### Table of lattice parameter c, band gap and volume per atom for crystals of space group Pnma that contain oxygen

This table covers 9 crystals of space group Pnma that contain oxygen. Its columns give the lattice parameter c, band gap and volume per atom. The numbers come from PBE calculations run in SIESTA. The mean atomic mass was not computed by the program. It is simply worked out from the formula.

<table>
<tr><th>crystal</th><th>c (Å)</th><th>band gap (eV)</th><th>mean atomic mass (u)</th><th>volume per atom (Å³)</th></tr>
<tr><td>SrZrO3</td><td>5.843</td><td>3.6</td><td>45</td><td>14.225</td></tr>
<tr><td>SrSnO3</td><td>5.809</td><td>1.5</td><td>51</td><td>14.029</td></tr>
<tr><td>SrNbO3</td><td>5.735</td><td>0.0</td><td>46</td><td>13.337</td></tr>
<tr><td>YScO3</td><td>5.467</td><td>4.4</td><td>36</td><td>12.505</td></tr>
<tr><td>CdSeO3</td><td>5.447</td><td>3.0</td><td>48</td><td>14.361</td></tr>
<tr><td>YAlO3</td><td>5.232</td><td>5.6</td><td>33</td><td>10.497</td></tr>
<tr><td>YCoO3</td><td>5.159</td><td>0.3</td><td>39</td><td>10.523</td></tr>
<tr><td>ScGaO3</td><td>5.078</td><td>3.8</td><td>33</td><td>10.483</td></tr>
<tr><td>AlHO2</td><td>4.393</td><td>5.7</td><td>15</td><td>7.496</td></tr>
</table>

The mean atomic mass and the band gap tend to move in opposite directions. Where the mean atomic mass is higher, the band gap is usually smaller. A few crystals may not follow this. Here is one exception. The mean atomic mass of SrSnO3 is 51 u, and that of SrNbO3 is 46 u. So SrSnO3 has the higher mean atomic mass. But the band gap of SrSnO3 is larger: 1.5 eV, compared with 0.0 eV for SrNbO3. The same kind of exception appears with CdSeO3 and YCoO3. With 48 u, CdSeO3 has the higher mean atomic mass of the two, since YCoO3 has 39 u. Its band gap, however, is larger. It is 3.0 eV for CdSeO3 and 0.3 eV for YCoO3.

A measured band gap is usually larger than one calculated with PBE.